The table below lists the density of states near the Fermi level and net spin moment per atom of 9 crystals that contain chromium, calculated with SCAN in VASP 6.6.1.

| crystal | structure | DOS within 0.2 eV of the Fermi level (states/eV per atom) | net moment per atom (μB) |
|---|---|---|---|
| Ti4CrN5 | R-3m | 0.69 | 0.0 |
| HfTiCrN3 | I4mm | 0.32 | 0.3 |
| LaCrGe3 | P6_3/mmc | 0.40 | 0.3 |
| BaCrO3 | cubic perovskite | 0.71 | 0.4 |
| ZrHfCrN3 | I4mm | 0.29 | 0.4 |
| TiVCrN3 | P3m1 | 0.43 | 0.7 |
| Cr4CN3 | Pm-3m | 0.40 | 1.3 |
| CrN | rock salt | 0.19 | 1.5 |
| Cr3GaP | Pm-3m | 0.67 | 1.7 |

Of all entries, Cr3GaP has the largest net spin moment per atom at 1.7 μB, while Ti4CrN5 has the smallest at 0.0 μB. Net spin moment per atom and density of states near the Fermi level do not appear to be related in any clear way here. The 3 crystals that contain titanium have a mean net spin moment per atom of 0.3 μB. The others average 0.9 μB.